## Calculated surface energy and mean nearest-neighbour distance of films that contain cobalt

Listed below are 15 films that contain cobalt with their surface energy and mean nearest-neighbour distance, all calculated with PET-OMat-S using UPET 0.3.1.

<table>
<tr><th>crystal</th><th>crystal structure</th><th>film</th><th>surface energy (J/m²)</th><th>mean nearest-neighbour distance (Å)</th></tr>
<tr><td>CoPt(11-20)</td><td>R-3m</td><td>8.1 Å</td><td>2.19</td><td>2.5832</td></tr>
<tr><td>Ga2Co(001)</td><td>P4/mmm</td><td>22.8 Å</td><td>0.98</td><td>2.4959</td></tr>
<tr><td>CoNiCuMo(100)</td><td>I-4m2</td><td>5.4 Å</td><td>2.43</td><td>2.4661</td></tr>
<tr><td>AlCo2Ir(010)</td><td>Immm</td><td>6.1 Å</td><td>1.93</td><td>2.4555</td></tr>
<tr><td>AlCo2Ni(100)</td><td>I4/mmm</td><td>7.1 Å</td><td>2.26</td><td>2.4548</td></tr>
<tr><td>CoPd(100)</td><td>Pmmn</td><td>4.0 Å</td><td>1.81</td><td>2.4324</td></tr>
<tr><td>Fe2Co(010)</td><td>Fmmm</td><td>9.9 Å</td><td>2.39</td><td>2.4307</td></tr>
<tr><td>ZnFeCo2(110)</td><td>P4/mmm</td><td>6.1 Å</td><td>2.03</td><td>2.4207</td></tr>
<tr><td>CoCu(11-20)</td><td>WC type</td><td>8.6 Å</td><td>1.96</td><td>2.3956</td></tr>
<tr><td>Fe3Co(110)</td><td>Fm-3m</td><td>4.0 Å</td><td>2.42</td><td>2.3889</td></tr>
<tr><td>ScCo2Si2(100)</td><td>I4/mmm</td><td>5.6 Å</td><td>2.26</td><td>2.3460</td></tr>
<tr><td>Co2SiGe(001)</td><td>P2_1</td><td>13.6 Å</td><td>1.73</td><td>2.3050</td></tr>
<tr><td>CoSi2(111)</td><td>fluorite</td><td>9.2 Å</td><td>1.28</td><td>2.3037</td></tr>
<tr><td>CoNiSi(100)</td><td>Pnma</td><td>4.9 Å</td><td>2.10</td><td>2.2923</td></tr>
<tr><td>CoNiB2(010)</td><td>Pmc2_1</td><td>3.9 Å</td><td>2.29</td><td>1.8593</td></tr>
</table>

Sorting by the surface energy gives no clear order in the mean nearest-neighbour distance. Of all entries, CoPt(11-20) has the largest mean nearest-neighbour distance (2.5832 Å) and CoNiB2(010) the smallest mean nearest-neighbour distance (1.8593 Å). The surface energy is almost equal for AlCo2Ni(100) and CoNiB2(010), at 2.26 J/m² and 2.29 J/m². Their mean nearest-neighbour distances differ clearly, at 2.4548 Å and 1.8593 Å.